## Formation energies of crystals of space group Pm

We ran PBE in Quantum ESPRESSO 7.5 on 8 crystals of space group Pm. What came out is the formation energies you see in the table. One column doesn't come from the calculations: the mean atomic mass. You get that from the formula.

```
crystal	formation energy (eV/atom)	mean atomic mass (u)
Zn7HgSeS7	-0.698	60.1
Si3Pb5C4	0.821	97.4
Fe2CoNiPt3Rh	-0.169	114.7
MgCuGe2O4	-1.229	37.1
NiPt7Si4Ge4	-0.535	114.2
Si3Ge5C4	0.448	41.3
CdHg5Se6	-0.265	132.4
Si3Sn5C4	0.610	60.5
```

Which crystal has the highest formation energy? That's Si3Pb5C4, at 0.821 eV/atom. The lowest belongs to MgCuGe2O4, at -1.229 eV/atom. What about the formation energy and the mean atomic mass? In this table I don't see a clear link between them. Split the table. The 3 crystals that contain carbon have a mean formation energy of 0.626 eV/atom. The others have -0.579 eV/atom. Here's a series where just one element moves down its group: Si3Ge5C4 0.448 eV/atom, Si3Sn5C4 0.610 eV/atom, Si3Pb5C4 0.821 eV/atom. Each step raises the formation energy. A caveat. Not all of these crystals may be makeable. This kind of calculation does not say. Some are known only on paper.